Using revPBE in SIESTA 5.4.2, minimum optical phonon frequency and lattice parameter a were calculated for 12 crystals of space group P3m1, and the table gives the results.

| crystal | min. optical phonon at Γ (cm⁻¹) | a (Å) |
|---|---|---|
| GaInSb2 | 35.17 | 4.593 |
| GaAlSb2 | 46.58 | 4.436 |
| Pb2SeS | 29.79 | 4.283 |
| MgSnP2 | 75.20 | 4.225 |
| ZnHgS2 | 43.07 | 4.099 |
| CdZnS2 | 52.95 | 4.078 |
| ZnPbS2 | 31.86 | 4.050 |
| Al3As2P | 70.62 | 4.028 |
| MgZnS2 | 83.96 | 4.017 |
| LiCrAsI | 79.80 | 3.890 |
| Al3P2N | 94.94 | 3.660 |
| InAlN2 | 143.66 | 3.365 |

Looking at the minimum optical phonon frequency alone, the range runs from 29.79 cm⁻¹ for Pb2SeS to 143.66 cm⁻¹ for InAlN2. The lattice parameter a and the minimum optical phonon frequency tend to move in opposite directions: a crystal whose lattice parameter a is larger usually has a lower minimum optical phonon frequency. GaAlSb2 runs against this: its lattice parameter a is larger than that of ZnPbS2 (4.436 Å against 4.050 Å), yet its minimum optical phonon frequency, 46.58 cm⁻¹, is higher than the 31.86 cm⁻¹ of ZnPbS2.